Each of the 11 tungsten vacancies in the table was calculated with r2SCAN in the unnamed plane-wave code, and the rows give the resulting outward shift of the neighbours and defect formation energy.

```
crystal    crystal structure                                               defect  mean outward shift of neighbours (Å)  defect formation energy (eV)
NaInW2O8                  P2            W vacancy (4-fold site), cell of 23 atoms                                  -0.2                        13.238
RuWO4                P-42_1m                          W vacancy, cell of 23 atoms                                   0.2                         5.321
WN                  P6_3/mmc            W vacancy (site 2 of 2), cell of 31 atoms                                   0.0                        -1.610
W4Si5Ge3                Amm2  W vacancy (next to 1 Ge and 9 Si), cell of 23 atoms                                   0.0                         3.425
TaW2Si6                 C2/m                          W vacancy, cell of 26 atoms                                  -0.1                         3.822
Ti4Al2WC3                R3m                          W vacancy, cell of 39 atoms                                   0.0                         2.707
RuWSi                  P-62m                          W vacancy, cell of 26 atoms                                   0.0                         1.218
NbW3                  P4/mmm            W vacancy (next to 8 W), cell of 31 atoms                                   0.0                         5.008
W5Ge3               P6_3/mcm            W vacancy (8-fold site), cell of 31 atoms                                  -0.2                        -1.202
Pt2W                    Immm                          W vacancy, cell of 26 atoms                                   0.0                         1.305
IrWO4                 I4_1md                          W vacancy, cell of 23 atoms                                   0.2                         3.389
```

No crystal here exceeds the W vacancy in NaInW2O8 in defect formation energy, which reaches 13.238 eV, and none falls below the W vacancy in WN, which comes to -1.610 eV. The outward shift of the neighbours and the defect formation energy show no clear relation in this table. For the 3 crystals that contain oxygen, the defect formation energy averages 7.316 eV. The others average 1.834 eV. In these calculations the defects carry no charge. The energies assume that atoms are exchanged with the pure elements.